We report the bulk modulus, maximum zone-centre phonon frequency without LO shift and Debye temperature of 9 crystals that contain manganese. Every value results from a calculation with SevenNet-0 in SevenNet.

| crystal | bulk modulus (GPa) | max. phonon at Γ, no LO shift (cm⁻¹) | elastic Debye temperature (K) |
|---|---|---|---|
| MnGaNiRh (Pmmm) | 139 | 217.34 | 294.77 |
| MnCo9PdPt (P3m1) | 172 | 252.74 | 322.94 |
| Mn3TeS2 (P3m1) | 55 | 289.59 | 226.04 |
| Mn2ZnAl4Ni (Pmmm) | 128 | 380.65 | 398.42 |
| Na2V3MnO8 (R3) | 95 | 646.73 | 415.86 |
| MgMnSe2 (Fd-3m) | 63 | 237.54 | 291.24 |
| Ti2MnCdO6 (R3) | 148 | 645.45 | 443.11 |
| Mn2Fe3Ni4Pd (P4mm) | 134 | 338.51 | 373.60 |
| MnFe3Co2 (P-3m1) | 84 | 252.78 | 382.83 |

The Debye temperature and the maximum zone-centre phonon frequency without LO shift follow a common trend: where the Debye temperature is higher, the maximum zone-centre phonon frequency without LO shift is usually higher too. Compared with Mn3TeS2, MnGaNiRh has a higher Debye temperature (294.77 K against 226.04 K), yet a lower maximum zone-centre phonon frequency without LO shift (217.34 cm⁻¹ against 289.59 cm⁻¹), contrary to the trend. Ti2MnCdO6 has the highest Debye temperature in the table (443.11 K), and Mn3TeS2 has the lowest Debye temperature (226.04 K).